**Lattice parameter a and shear modulus across a set of crystals with the rock-salt structure**

We calculated the lattice parameter a and shear modulus of 9 crystals with the rock-salt structure with r2SCAN+rVV10, using the unnamed plane-wave code. The results are shown in the table below.

| crystal | a (Å) | shear modulus (GPa) |
|---|---|---|
| PbTe | 6.490 | 27.27 |
| SnTe | 6.331 | 31.87 |
| PbS | 5.941 | 33.14 |
| ZrC | 4.703 | 174.12 |
| HfN | 4.515 | 171.51 |
| ScN | 4.489 | 172.65 |
| TaC | 4.454 | 231.97 |
| NiO | 4.176 | 100.67 |
| BN | 3.490 | 332.21 |

- The crystal with the highest shear modulus is BN (332.21 GPa), and the one with the lowest shear modulus is PbTe (27.27 GPa).
- In this table, a larger lattice parameter a mostly comes with a lower shear modulus. We should read this as a tendency, since not every pair of crystals follows it.
- ZrC does not follow this pattern. Its lattice parameter a of 4.703 Å is larger than the 4.176 Å of NiO, yet its shear modulus, 174.12 GPa, is higher than that of NiO (100.67 GPa).
- Taking the mean shear modulus over the 3 crystals that contain nitrogen gives 225.46 GPa. For the remaining crystals, the mean is 99.84 GPa.